The density of states near the Fermi level, mean nearest-neighbour distance and surface energy of films that contain boron

In the following table you will find 18 films that contain boron together with their density of states near the Fermi level, mean nearest-neighbour distance and surface energy. All of these numbers were calculated with PBE in GPAW 26.7.0.

\begin{tabular}{lrrrrr}
\hline
crystal & crystal structure & film & DOS within 0.2 eV of the Fermi level (states/eV per atom) & mean nearest-neighbour distance (Å) & surface energy (J/m²) \\
\hline
TaB(001) & rock salt & 4.6 Å & 0.27 & 2.3142 & 2.4 \\
W2B(101) & I4/mcm & 5.4 Å & 0.74 & 2.3016 & 3.4 \\
Ta3B2(100) & P4/mbm & 6.2 Å & 0.81 & 2.1413 & 3.3 \\
Pt2B(10-10) & P6\_3/mmc & 7.6 Å & 0.44 & 2.1397 & 1.2 \\
W4BO(100) & I-4m2 & 4.4 Å & 0.64 & 2.1077 & 1.9 \\
AlBAs2(110) & C2/m & 10.5 Å & 0.33 & 2.0773 & 0.9 \\
Co2B(101) & I4/mcm & 4.8 Å & 1.26 & 2.0650 & 2.7 \\
NbMnB2(010) & Amm2 & 6.4 Å & 0.63 & 1.9727 & 3.1 \\
VB(001) & Cmcm & 7.4 Å & 0.43 & 1.9720 & 3.9 \\
Fe2MoB4(001) & Immm & 12.6 Å & 0.50 & 1.9487 & 2.3 \\
Be2B(110) & antifluorite & 9.7 Å & 0.26 & 1.9419 & 2.1 \\
FeCoB2(010) & Amm2 & 7.2 Å & 0.89 & 1.9388 & 3.2 \\
MgB2(11-20) & P6/mmm & 7.7 Å & 0.34 & 1.9293 & 2.4 \\
MoB2(11-20) & R-3m & 7.5 Å & 0.46 & 1.8989 & 3.0 \\
MnB2(11-20) & P6/mmm & 4.5 Å & 0.47 & 1.8770 & 2.5 \\
CoB(001) & Pnma & 3.9 Å & 1.25 & 1.8645 & 3.0 \\
MnCrB8(100) & C2/m & 10.8 Å & 0.20 & 1.7832 & 3.7 \\
FeBC(10-10) & P6\_3mc & 9.4 Å & 0.48 & 1.7423 & 1.9 \\
\hline
\end{tabular}

There is no clear tendency linking the surface energies and the densities of states near the Fermi level of these crystals. Of the crystals in the table, 3 contain cobalt. Their mean density of states near the Fermi level is 1.13 states/eV per atom, while the others average 0.47 states/eV per atom. I find the highest density of states near the Fermi level for Co2B(101), 1.26 states/eV per atom, and the lowest for MnCrB8(100), 0.20 states/eV per atom.